Density of states near the Fermi level and volume per atom: values for crystals that contain sulfur

Calculations with LDA in SIESTA supplied the density of states near the Fermi level and volume per atom shown below for 9 crystals that contain sulfur. The column of mean atomic mass is fixed by the formula of each crystal and is not a computed result.

```
crystal   structure  mean atomic mass (u)  DOS within 0.2 eV of the Fermi level (states/eV per atom)  volume per atom (Å³)
Sc2Ni3S2       R-3m                 47.16                                                        0.5                14.004
V2SeS          Imm2                 53.23                                                        0.8                13.844
CuGeSeS          Pm                 61.80                                                        0.4                18.380
NbS       rock salt                 62.48                                                        0.9                15.375
Zr2SeS         Imm2                 73.37                                                        0.1                18.211
GaAuS2        P-6m2                 82.70                                                        0.3                21.855
Pt3Se5S          Cm                112.46                                                        0.2                19.325
TaTeS         P-6m2                113.54                                                        1.1                21.194
HgS          P3_121                116.33                                                        0.4                20.056
```

Crystals with a higher mean atomic mass tend to have a larger volume per atom as well, although the relation is not strict. One exception is HgS: its mean atomic mass of 116.33 u is higher than the 82.70 u of GaAuS2, but its volume per atom, 20.056 Å³, is smaller than that of GaAuS2, 21.855 Å³.